## Computed density, lattice parameter b and volume per atom of crystals of space group Pm that contain carbon

Using the chgnet package with CHGNet 0.3.0, we computed the density, lattice parameter b and volume per atom of 6 crystals of space group Pm that contain carbon. The results are listed in the table.

```json
[
  {"crystal": "TaSiC2", "density (g/cm³)": 7.95, "b (Å)": 3.2361, "volume per atom (Å³)": 12.17},
  {"crystal": "Hf2CN", "density (g/cm³)": 13.11, "b (Å)": 3.2456, "volume per atom (Å³)": 12.13},
  {"crystal": "ZrNb3CN3", "density (g/cm³)": 7.75, "b (Å)": 3.0821, "volume per atom (Å³)": 11.36},
  {"crystal": "Nb2CN", "density (g/cm³)": 7.80, "b (Å)": 3.1494, "volume per atom (Å³)": 11.28},
  {"crystal": "Si3GeSnC3", "density (g/cm³)": 4.60, "b (Å)": 3.2367, "volume per atom (Å³)": 14.05},
  {"crystal": "V2W3C2N3", "density (g/cm³)": 12.19, "b (Å)": 2.8098, "volume per atom (Å³)": 9.80}
]
```

The largest lattice parameter b in the table was found for Hf2CN, at 3.2456 Å, while the smallest lattice parameter b was that of V2W3C2N3, at 2.8098 Å. I found that a larger lattice parameter b usually went together with a larger volume per atom. Hf2CN and TaSiC2 went against this. With 3.2456 Å, Hf2CN had a larger lattice parameter b than TaSiC2, which had 3.2361 Å. Even so, the volume per atom of Hf2CN, 12.13 Å³, was smaller than that of TaSiC2, 12.17 Å³.